**Gallium-doped crystals that contain fluorine and their substitution energy and gap between filled and empty levels**

We have now calculated the substitution energy and gap between filled and empty levels for 6 gallium-doped crystals that contain fluorine, using PBEsol in VASP, and the results are collected in the table.

```
crystal,crystal structure,defect,substitution energy (eV),gap between filled and empty levels (eV)
MnNiF4,Cmmm,"Ga-doped, cell of 24 atoms",-1.33,0.00
RbCdF3,cubic perovskite,"Ga-doped, cell of 35 atoms",-0.41,0.00
LiCd5O3F5,R3m,"Ga-doped, cell of 28 atoms",-1.63,0.00
KMgF3,cubic perovskite,"Ga-doped, cell of 40 atoms",5.42,0.23
BeF2,P6_222,"Ga-doped, cell of 27 atoms",4.65,0.67
AlF3,R-3c,"Ga-doped, cell of 32 atoms",3.91,6.96
```

As a rough rule here, the larger the gap between filled and empty levels, the higher the substitution energy. Compare Ga-doped AlF3 with Ga-doped KMgF3. The gap between filled and empty levels is larger for Ga-doped AlF3 (6.96 eV against 0.23 eV), but the substitution energy of Ga-doped AlF3 is lower (3.91 eV against 5.42 eV). The defects are neutral, and their energies are for atoms exchanged with the pure elements.